Maximum zone-centre phonon frequency without LO shift, Debye temperature, estimated Vickers hardness and density of crystals of three elements

What follows are the calculated maximum zone-centre phonon frequency without LO shift, Debye temperature, estimated Vickers hardness and density of 9 crystals of three elements. The method was PBE, and the program was CP2K.

```
crystal           max. phonon at Γ, no LO shift (cm⁻¹)  elastic Debye temperature (K)  estimated Vickers hardness (GPa)  density (g/cm³)
Ga2AsP (R3m)                                     336.8                         372.23                              6.96            4.536
GaAlAs2 (P3m1)                                   345.8                         347.25                              5.94            4.291
Al3Sb2As (Imm2)                                  335.1                         313.72                              4.96            3.956
Al4SbAs3 (P-43m)                                 379.7                         355.77                              5.63            3.744
Al3As2P (P3m1)                                   419.8                         429.05                              6.51            3.197
Al3AsP2 (P3m1)                                   428.8                         480.75                              6.89            2.770
Al4AsP3 (P-43m)                                  418.3                         495.86                              6.99            2.655
Al4AsP3 (P-4m2)                                  454.9                         496.12                              6.99            2.655
Al4AsP3 (R3m)                                    451.7                         495.75                              6.98            2.655
```

Crystals with a higher estimated Vickers hardness tend to have a higher Debye temperature as well. Ga2AsP and Al3As2P break the pattern. The estimated Vickers hardness of Ga2AsP, 6.96 GPa, is higher than the 6.51 GPa of Al3As2P. Even so, its Debye temperature is lower: 372.23 K against 429.05 K. Take Ga2AsP and Al4AsP3 (P-43m). Their estimated Vickers hardness is almost equal, at 6.96 GPa and 6.99 GPa. Yet the Debye temperature is 372.23 K for one and 495.86 K for the other.